For this exercise we computed the density, formation energy and mean nearest-neighbour distance of 18 crystals of space group I4mm with rev-vdW-DF2, using VASP, and collected the results in the following table.

```
crystal     density (g/cm³)  formation energy (eV/atom)  mean nearest-neighbour distance (Å)
SnPb4Se4S              7.57                     -0.5650                               3.0160
InCuSb                 7.62                      0.1548                               2.8596
InCuAg                 9.25                      0.0507                               2.7624
LaAl3Ag                5.19                     -0.4664                               2.6995
LaAl3Pd                5.32                     -0.7302                               2.6413
La4Sn3PbO4             6.99                     -2.3270                               2.6363
BePb4Se4S              7.35                     -0.4487                               2.6335
LaAl3Pt                6.77                     -0.8727                               2.6322
Hg2ICl                 7.32                     -0.5235                               2.5997
GaCuTeSe               6.88                     -0.1298                               2.5506
SnPb3O4                8.41                     -1.3062                               2.2666
ZnCd2SnO4              6.34                     -1.0281                               2.1946
ZnSnPb2O4              7.30                     -1.2654                               2.1930
CuPb3O4                8.10                     -1.0577                               2.0995
CdGe2SnO4              5.81                     -1.1996                               2.0952
TiZnPbO4               6.78                     -1.7950                               2.0891
MgGe3O4                4.38                     -1.5271                               2.0185
MnAsO3                 4.98                     -1.2253                               1.8932
```

There is a general tendency in the table for the mean nearest-neighbour distance to increase as the formation energy increases. Not every pair follows the trend. Compare CuPb3O4 and La4Sn3PbO4: the formation energy is -1.0577 eV/atom for CuPb3O4 and -2.3270 eV/atom for La4Sn3PbO4, while the mean nearest-neighbour distance is 2.0995 Å and 2.6363 Å, so here the mean nearest-neighbour distance is smaller for the crystal whose formation energy is higher. Compare also GaCuTeSe with LaAl3Pd. Although GaCuTeSe has the higher formation energy, -0.1298 eV/atom as opposed to -0.7302 eV/atom, the mean nearest-neighbour distance of GaCuTeSe is smaller: 2.5506 Å against 2.6413 Å for LaAl3Pd. The mean nearest-neighbour distance is largest for SnPb4Se4S, at 3.0160 Å, and smallest for MnAsO3, at 1.8932 Å. Calculations of this kind do not show whether all of these crystals can actually be made, and some of them exist only on paper.